Values for mean nearest-neighbour distance, maximum zone-centre phonon frequency without LO shift and density of 15 crystals that contain molybdenum come from PET-OMat-S calculations run in UPET. The mean atomic mass is not a computed result, it follows from the formula.

| crystal | mean nearest-neighbour distance (Å) | mean atomic mass (u) | max. phonon at Γ, no LO shift (cm⁻¹) | density (g/cm³) |
|---|---|---|---|---|
| WMo (Cmmm) | 2.747 | 140 | 240.1 | 14.533 |
| TaNbAgMo3 (Cmm2) | 2.766 | 112 | 228.1 | 11.002 |
| Co3IrMo4 (Pmm2) | 2.622 | 94 | 247.9 | 11.583 |
| Ta3Mo5Si8 (Pmm2) | 2.542 | 78 | 415.3 | 8.436 |
| NiMo (R-3m) | 2.666 | 77 | 219.2 | 9.538 |
| TaNbCo12Mo2 (P-6m2) | 2.496 | 73 | 289.6 | 10.367 |
| HfTiMo2Si4 (C2/m) | 2.536 | 66 | 438.5 | 7.089 |
| HfTiMoN3 (Imm2) | 2.147 | 61 | 618.8 | 9.526 |
| Nb3MoCN2 (I4mm) | 2.142 | 59 | 645.9 | 8.086 |
| Mo3Si5Ge (Cm) | 2.608 | 56 | 412.0 | 6.674 |
| Hf2MoGeO8 (Pmm2) | 2.024 | 54 | 694.8 | 8.357 |
| TiAl2Mo (I4/mmm) | 2.752 | 49 | 327.5 | 5.266 |
| ZrCr4Mo3N8 (Cm) | 2.072 | 44 | 658.8 | 7.641 |
| Li2IrMoO6 (R-3) | 1.946 | 40 | 783.1 | 6.433 |
| MoSiC2 (P-4m2) | 1.935 | 37 | 685.0 | 5.244 |

The mean nearest-neighbour distance and the maximum zone-centre phonon frequency without LO shift tend to move in opposite directions: larger mean nearest-neighbour distance, lower maximum zone-centre phonon frequency without LO shift. Ta3Mo5Si8 and TaNbCo12Mo2 go against this: Ta3Mo5Si8 has the larger mean nearest-neighbour distance (2.542 Å vs 2.496 Å), yet its maximum zone-centre phonon frequency without LO shift is higher (415.3 cm⁻¹ vs 289.6 cm⁻¹). Mean maximum zone-centre phonon frequency without LO shift: 641.2 cm⁻¹ for the 3 crystals that contain nitrogen, 415.1 cm⁻¹ for the others. The maximum zone-centre phonon frequency without LO shift ranges from 219.2 cm⁻¹ for NiMo to 783.1 cm⁻¹ for Li2IrMoO6.